**A table of films with (10-10) faces that contain magnesium with density of states near the Fermi level, surface energy and work function**

This table lists 7 films with (10-10) faces that contain magnesium. For each one it gives the density of states near the Fermi level, surface energy and work function. All values were calculated with r2SCAN in GPAW 26.7.0.

| crystal | crystal structure | film | DOS within 0.2 eV of the Fermi level (states/eV per atom) | surface energy (J/m²) | work function (eV) |
|---|---|---|---|---|---|
| Mg2Cu3Si(10-10) | P6_3/mmc | 12.9 Å | 0.27 | 1.3 | 4.027 |
| MgGaAu2(10-10) | P6_3/mmc | 11.4 Å | 0.33 | 1.3 | 4.200 |
| YMgTl(10-10) | P-62m | 19.4 Å | 0.44 | 1.3 | 3.427 |
| MgAl2AgAu2(10-10) | P-3m1 | 3.9 Å | 0.33 | 1.1 | 4.107 |
| Mg2Sc(10-10) | P6_3/mmc | 5.5 Å | 1.27 | 0.9 | 3.533 |
| Mg2Pb(10-10) | CdI2 type | 14.7 Å | 0.44 | 0.5 | 3.705 |
| BaMg2(10-10) | P6_3/mmc | 17.0 Å | 0.85 | 0.5 | 2.340 |

Which crystal has the largest work function? That's MgGaAu2(10-10), at 4.200 eV. The smallest belongs to BaMg2(10-10), at 2.340 eV. The work function and the density of states near the Fermi level mostly pull in opposite directions. The crystals with the larger work function tend to have the lower density of states near the Fermi level. The trend isn't perfect. Compare MgGaAu2(10-10) with Mg2Cu3Si(10-10). Work function: 4.200 eV and 4.027 eV. Density of states near the Fermi level: 0.33 states/eV per atom and 0.27 states/eV per atom. So MgGaAu2(10-10) has the larger work function, but its density of states near the Fermi level is higher.